Calculated lattice parameter a, maximum zone-centre phonon frequency without LO shift, minimum direct gap and electronic permittivity of crystals with the cubic perovskite structure

What follows is a table of lattice parameter a, maximum zone-centre phonon frequency without LO shift, minimum direct gap and electronic permittivity for 8 crystals with the cubic perovskite structure, computed with the unnamed plane-wave code at the r2SCAN level.

| crystal | a (Å) | max. phonon at Γ, no LO shift (cm⁻¹) | minimum direct gap (eV) | electronic relative permittivity |
|---|---|---|---|---|
| RbCaF3 | 4.45 | 417 | 7.56 | 2.078 |
| CaLiF3 | 3.70 | 591 | 7.48 | 2.324 |
| BaLiF3 | 3.98 | 380 | 7.40 | 2.503 |
| CsCdF3 | 4.48 | 375 | 5.36 | 2.512 |
| CsZnF3 | 4.22 | 298 | 5.32 | 2.641 |
| SrSiO3 | 3.66 | 635 | 4.48 | 3.671 |
| LiTaO3 | 3.93 | 608 | 3.65 | 4.685 |
| RbTaO3 | 4.03 | 487 | 2.99 | 5.153 |

Across the table, crystals with a larger lattice parameter a tend to have a lower maximum zone-centre phonon frequency without LO shift, although the trend is not strict. An example that runs the other way is RbCaF3, whose lattice parameter a of 4.45 Å is larger than the 3.98 Å of BaLiF3, while its maximum zone-centre phonon frequency without LO shift, 417 cm⁻¹, is higher than the 380 cm⁻¹ found for BaLiF3.